## The Fermi velocity and mean nearest-neighbour distance of crystals that contain nitrogen as calculated

The table below lists the Fermi velocity and mean nearest-neighbour distance of 6 crystals that contain nitrogen, as I calculated them with PBEsol in VASP.

| crystal | mean Fermi velocity (×10⁵ m/s) | mean nearest-neighbour distance (Å) |
|---|---|---|
| Sr2N (R-3m) | 4.59 | 2.5822 |
| AlTlPN (R3m) | 5.73 | 2.1774 |
| TaWCN (R3m) | 6.74 | 2.1359 |
| NbRuCN (P3m1) | 3.11 | 2.0780 |
| TaCrN2 (P3m1) | 3.70 | 1.9099 |
| MnCoN2 (R3m) | 2.46 | 1.7843 |

I find that a higher Fermi velocity usually goes with a larger mean nearest-neighbour distance here. One deviation concerns TaWCN and Sr2N: with 6.74 ×10⁵ m/s against 4.59 ×10⁵ m/s, TaWCN has the higher Fermi velocity, yet its mean nearest-neighbour distance, 2.1359 Å, is smaller than the 2.5822 Å of Sr2N. The mean nearest-neighbour distance of Sr2N, 2.5822 Å, is the largest in the table, and that of MnCoN2, 1.7843 Å, is the smallest.